The table lists the Young's modulus and lattice parameter a of 8 crystals of space group Fm-3m, calculated with SevenNet-l3i5+D3(BJ) in SevenNet 0.13.0.

<table>
<tr><th>crystal</th><th>Young's modulus (GPa)</th><th>a (Å)</th></tr>
<tr><td>Ba2TaGaO6</td><td>217</td><td>8.1037</td></tr>
<tr><td>Na6AgAuO2</td><td>51</td><td>9.1793</td></tr>
<tr><td>Ba2TiPbO6</td><td>201</td><td>8.3317</td></tr>
<tr><td>Ba2SnPbO6</td><td>192</td><td>8.4994</td></tr>
<tr><td>Ba2HfTiSe6</td><td>66</td><td>10.2231</td></tr>
<tr><td>SrHf2PbO6</td><td>234</td><td>8.2552</td></tr>
<tr><td>HfTiPb2O6</td><td>202</td><td>8.0705</td></tr>
<tr><td>Li6CdBr8</td><td>41</td><td>10.9038</td></tr>
</table>

With 234 GPa, SrHf2PbO6 has the highest Young's modulus of all entries, whereas the Young's modulus of Li6CdBr8, 41 GPa, is the lowest. Young's modulus and lattice parameter a are negatively correlated in this set: crystals whose Young's modulus is higher mostly have a smaller lattice parameter a.

One exception concerns SrHf2PbO6 and HfTiPb2O6. The Young's modulus is higher for SrHf2PbO6 (234 GPa) than for HfTiPb2O6 (202 GPa), whereas the lattice parameter a is larger for SrHf2PbO6 (8.2552 Å) than for HfTiPb2O6 (8.0705 Å). Averaged over the 4 crystals that contain lead, the Young's modulus is 207 GPa. For the remaining crystals the mean is 94 GPa.